## Computed band gap, ionisation energy and electron affinity of films with (010) faces

We calculated the band gap, ionisation energy and electron affinity of 18 films with (010) faces with SCAN in VASP 6.6.1. The table gives the values. Before these calculations, the structures were relaxed with PBEsol.

<table>
<tr><th>crystal</th><th>crystal structure</th><th>film</th><th>band gap (eV)</th><th>ionisation energy (eV)</th><th>electron affinity (eV)</th></tr>
<tr><td>Rb2S(010)</td><td>Pnma</td><td>10.1 Å</td><td>2.019</td><td>3.0</td><td>0.938</td></tr>
<tr><td>Sc3AlN4(010)</td><td>P2_1/m</td><td>7.7 Å</td><td>0.768</td><td>3.5</td><td>2.747</td></tr>
<tr><td>HfO2(010)</td><td>P2_1/c</td><td>10.3 Å</td><td>2.225</td><td>3.8</td><td>1.614</td></tr>
<tr><td>SrCaH4(010)</td><td>Pmc2_1</td><td>20.8 Å</td><td>3.291</td><td>4.1</td><td>0.788</td></tr>
<tr><td>SiGe(010)</td><td>Imm2</td><td>6.5 Å, H-capped</td><td>0.995</td><td>4.8</td><td>3.804</td></tr>
<tr><td>Na2Zn2S3(010)</td><td>P2_1/c</td><td>3.5 Å</td><td>3.088</td><td>5.0</td><td>1.863</td></tr>
<tr><td>Mg2SeS(010)</td><td>Pmmn</td><td>16.0 Å</td><td>2.553</td><td>5.2</td><td>2.684</td></tr>
<tr><td>AlGa2In2As5(010)</td><td>Cm</td><td>8.2 Å</td><td>1.349</td><td>5.2</td><td>3.890</td></tr>
<tr><td>CaH2(010)</td><td>Pnma</td><td>3.5 Å</td><td>3.829</td><td>5.4</td><td>1.528</td></tr>
<tr><td>BaS2(010)</td><td>C2/c</td><td>4.7 Å</td><td>2.380</td><td>5.5</td><td>3.100</td></tr>
<tr><td>Al2In3SbP4(010)</td><td>Cm</td><td>8.2 Å</td><td>1.498</td><td>5.5</td><td>3.989</td></tr>
<tr><td>Zn3Hg2SeS4(010)</td><td>Imm2</td><td>7.9 Å</td><td>1.189</td><td>5.5</td><td>4.307</td></tr>
<tr><td>GaIn3N4(010)</td><td>Cm</td><td>3.4 Å</td><td>1.406</td><td>5.6</td><td>4.168</td></tr>
<tr><td>CsI3(010)</td><td>Pnma</td><td>13.6 Å</td><td>2.112</td><td>5.9</td><td>3.775</td></tr>
<tr><td>Ta2O5(010)</td><td>Cmmm</td><td>19.5 Å</td><td>1.270</td><td>5.9</td><td>4.634</td></tr>
<tr><td>KIO3(010)</td><td>P2_1/m</td><td>12.7 Å</td><td>3.735</td><td>6.4</td><td>2.653</td></tr>
<tr><td>TiO2(010)</td><td>P2_1/c</td><td>4.9 Å</td><td>3.253</td><td>7.0</td><td>3.750</td></tr>
<tr><td>SiGeSn2O8(010)</td><td>Cmm2</td><td>9.6 Å</td><td>1.098</td><td>7.5</td><td>6.369</td></tr>
</table>

The largest band gap in the table was found for CaH2(010) (3.829 eV), the smallest band gap for Sc3AlN4(010) (0.768 eV). A larger electron affinity tended to go with a smaller band gap in this set.

Comparing Al2In3SbP4(010) with Sc3AlN4(010) went against the tendency: the electron affinity of Al2In3SbP4(010) was larger (3.989 eV against 2.747 eV), yet its band gap was larger (1.498 eV against 0.768 eV). We compared the 3 crystals that contain aluminium with the rest: their mean band gap was 1.205 eV, compared with 2.296 eV for the others. SiGe(010) and TiO2(010) had nearly the same electron affinity (3.804 eV and 3.750 eV) but a clearly different band gap: 0.995 eV against 3.253 eV.